The following table gives effective electron mass and band gap for 13 crystals that contain scandium, as calculated by SIESTA at the PBEsol level. The calculations use structures previously relaxed with r2SCAN. The mean atomic mass listed for each crystal follows directly from its formula. Measured band gaps are usually larger than those obtained with PBEsol.

| crystal | structure | electron mass (mₑ) | band gap (eV) | mean atomic mass (u) |
|---|---|---|---|---|
| LuY2ScO6 | Cm | 1.51 | 3.865 | 49 |
| Sc2O3 | Pbcn | 1.39 | 3.520 | 28 |
| LuScO3 | R3m | 0.90 | 2.852 | 54 |
| BaSc2ZrO6 | P4/mmm | 0.74 | 1.260 | 41 |
| Sc2Al3InN6 | Cm | 0.57 | 1.670 | 31 |
| Sc2InN3 | P-3m1 | 0.51 | 0.730 | 41 |
| Sc2AlIn2N5 | C2/m | 0.50 | 1.492 | 42 |
| Ba2YScSe5 | Cmc2_1 | 0.47 | 1.515 | 89 |
| LaSc2SbO6 | R32 | 0.47 | 1.093 | 45 |
| ScGaSiGeO7 | P1 | 0.45 | 3.848 | 30 |
| Sc6GaInN8 | C2 | 0.42 | 0.769 | 35 |
| Sc4InN5 | R-3m | 0.36 | 0.396 | 36 |
| ScAl2InN4 | P4mm | 0.26 | 0.623 | 34 |

Band gap: maximum 3.865 eV for LuY2ScO6, minimum 0.396 eV for Sc4InN5. Band gap and effective electron mass tend to rise together across the table.

ScGaSiGeO7 departs from the tendency relative to BaSc2ZrO6: band gap 3.848 eV against 1.260 eV, effective electron mass 0.45 mₑ against 0.74 mₑ. Its effective electron mass is thus smaller although its band gap is larger. LuY2ScO6 and ScGaSiGeO7 have nearly the same band gap (3.865 eV and 3.848 eV) but clearly different effective electron mass (1.51 mₑ and 0.45 mₑ). The 6 crystals that contain oxygen have a mean band gap of 2.740 eV. For the others, the mean is 1.028 eV.